# Table of longitudinal speed of sound and volume per atom for crystals of space group Cmmm that contain sulfur

For 10 crystals of space group Cmmm that contain sulfur we give the longitudinal speed of sound and volume per atom. All values were computed with MACE-MPA-0 using MACE.

```
crystal       longitudinal speed of sound (km/s)  volume per atom (Å³)
NaLiTa2S6                                  5.026                20.844
AlWS4                                      4.477                19.206
Pb6Te4SeS                                  2.890                33.294
KLiTa2S6                                   4.971                21.779
TiNbS4                                     5.902                20.091
Sn8Pb2Te8SeS                               3.144                31.945
HfTiS4                                     5.118                21.095
Mg5ZnS6                                    6.714                17.564
SnPb5Se2S4                                 3.269                27.888
Mg6ZnCdS8                                  6.179                18.023
```

Where the longitudinal speed of sound is higher, the volume per atom is mostly smaller. Compare HfTiS4 with AlWS4: the longitudinal speed of sound is 5.118 km/s and 4.477 km/s respectively, so HfTiS4 has the higher longitudinal speed of sound, yet its volume per atom is larger (21.095 Å³ against 19.206 Å³). The 3 crystals that contain lead have a mean volume per atom of 31.042 Å³. The others average 19.800 Å³.

Calculations of this sort leave open whether all these crystals can be made. Some have so far existed only on paper.